The table lists distance to the site's neighbours, maximum gap near the Fermi level and change in volume per atom for 8 point defects in crystals that contain thallium. All values were calculated with PBEsol in the unnamed code.

| crystal | crystal structure | defect | mean distance to neighbours (Å) | max. gap near the Fermi level (eV) | change in volume (%) |
|---|---|---|---|---|---|
| VTlO3 | Pbcm | H-doped, cell of 40 atoms | 1.68 | 2.211 | -0.382 |
| TlAg2I3 | Cmcm | Cl-doped, cell of 24 atoms | 2.53 | 2.068 | -0.977 |
| NbTl3S4 | I-43m | 16.7% Hg | 2.87 | 0.927 | -3.124 |
| ScTlS2 | P6_3/mmc | Ca-doped, cell of 32 atoms | 2.93 | 0.883 | -1.336 |
| LuTlSe2 | R-3m | 7.14% P | 2.72 | 0.758 | -1.481 |
| TlAgTe | Pnma | I-doped, cell of 24 atoms | 3.11 | 0.473 | 1.251 |
| TlS | I4/mcm | Zn-doped, cell of 32 atoms | 3.20 | 0.441 | -2.880 |
| Tl2BiSbTe4 | P-1 | Cd-doped, cell of 32 atoms | 3.16 | 0.309 | -1.825 |

Crystals with a larger maximum gap near the Fermi level tend to have a smaller distance to the site's neighbours. NbTl3S4 with 16.7% Hg and LuTlSe2 with 7.14% P go against this. NbTl3S4 with 16.7% Hg has the larger maximum gap near the Fermi level (0.927 eV against 0.758 eV) but the larger distance to the site's neighbours (2.87 Å against 2.72 Å). The largest distance to the site's neighbours belongs to Zn-doped TlS (3.20 Å), and the smallest distance to the site's neighbours to H-doped VTlO3 (1.68 Å).